The 11 crystals that contain zirconium in the following table are characterised by their mean nearest-neighbour distance and Fermi velocity, each value being the result of a calculation with rSCAN in VASP.

```
crystal  structure  mean nearest-neighbour distance (Å)  mean Fermi velocity (×10⁵ m/s)
ZrHfN2      P4/mmm                                 2.27                            10.3
ZrTaC2      P4/mmm                                 2.28                             7.9
ZrN      rock salt                                 2.29                            10.5
ZrHfCN        P3m1                                 2.32                             4.5
ZrN      NiAs type                                 2.32                             4.9
ZrSi          Cmmm                                 2.72                             4.8
ZrAs     rock salt                                 2.73                             7.4
ZrRu     CsCl type                                 2.82                             6.7
ZrTi     CsCl type                                 2.96                             3.1
ZrTa         P-3m1                                 2.99                             2.8
ZrHf       WC type                                 3.15                             3.7
```

A tendency can be seen between the two properties, in that a higher Fermi velocity usually comes with a smaller mean nearest-neighbour distance. Compare ZrRu and ZrHfCN. Although the Fermi velocity of ZrRu is higher (6.7 ×10⁵ m/s against 4.5 ×10⁵ m/s), its mean nearest-neighbour distance (2.82 Å) is larger than the 2.32 Å of ZrHfCN. The highest Fermi velocity in the table belongs to ZrN (rock salt) and the lowest to ZrTa, the two values being 10.5 ×10⁵ m/s and 2.8 ×10⁵ m/s.